**Table of maximum atomic spin moment, density and volume per atom for crystals of three elements**

This table gives maximum atomic spin moment, density and volume per atom for 7 crystals of three elements. Calculations done in the unnamed code at the PBEsol level. Mean atomic mass here is a formula value, not an output of the runs.

```
crystal          structure  max. spin moment of an atom (μB)  density (g/cm³)  volume per atom (Å³)  mean atomic mass (u)
BaFeO3    cubic perovskite                              2.78              6.8                 11.74                 48.23
FeCoSi               P-3m1                              2.64              7.5                 10.55                 47.62
Li2CoCl4              Cmmm                              2.46              2.8                 18.11                 30.66
GdNbO4              I4_1/a                              6.88              6.9                 12.52                 52.36
CeCuSn            P6_3/mmc                              0.75              8.0                 22.27                107.46
BaMnF6                R-3m                              2.48              4.7                 13.59                 38.28
MnInCu4             P6_3mc                              3.96              8.8                 13.38                 70.66
```

Largest value of maximum atomic spin moment is for GdNbO4 (6.88 μB). Smallest is for CeCuSn (0.75 μB). Most crystals here follow one pattern. The larger the volume per atom, the smaller the maximum atomic spin moment. A few break it. Compare GdNbO4 and FeCoSi. GdNbO4 has the larger volume per atom, 12.52 Å³ against 10.55 Å³. But its maximum atomic spin moment is larger, 6.88 μB against 2.64 μB.